For 6 crystals that contain sulfur, we report the Young's modulus, mean nearest-neighbour distance and Debye temperature as obtained from calculations with MACE-MPA-0, run in MACE.

<table>
<tr><th>crystal</th><th>structure</th><th>Young's modulus (GPa)</th><th>mean nearest-neighbour distance (Å)</th><th>elastic Debye temperature (K)</th></tr>
<tr><td>Mg8Hg4TeSe4S7</td><td>P3m1</td><td>38.9</td><td>2.5467</td><td>204</td></tr>
<tr><td>TaS</td><td>I4_1md</td><td>305.8</td><td>2.4975</td><td>426</td></tr>
<tr><td>Zn4Te2SeS</td><td>P3m1</td><td>53.5</td><td>2.5132</td><td>226</td></tr>
<tr><td>Cs2Y2Hg2SeS5</td><td>Amm2</td><td>36.6</td><td>2.7598</td><td>182</td></tr>
<tr><td>Cd2SeSO8</td><td>Amm2</td><td>58.9</td><td>1.6955</td><td>308</td></tr>
<tr><td>CdSnS3</td><td>R-3</td><td>41.5</td><td>2.5761</td><td>210</td></tr>
</table>

Among the crystals listed, the largest mean nearest-neighbour distance belongs to Cs2Y2Hg2SeS5 (2.7598 Å) and the smallest mean nearest-neighbour distance to Cd2SeSO8 (1.6955 Å). The Debye temperatures and mean nearest-neighbour distances in the table broadly move in opposite directions, so that a crystal with a higher Debye temperature usually has a smaller mean nearest-neighbour distance. Set against Cd2SeSO8, TaS breaks the pattern: with 426 K its Debye temperature is higher than the 308 K of Cd2SeSO8, but with 2.4975 Å its mean nearest-neighbour distance is larger than the 1.6955 Å of Cd2SeSO8.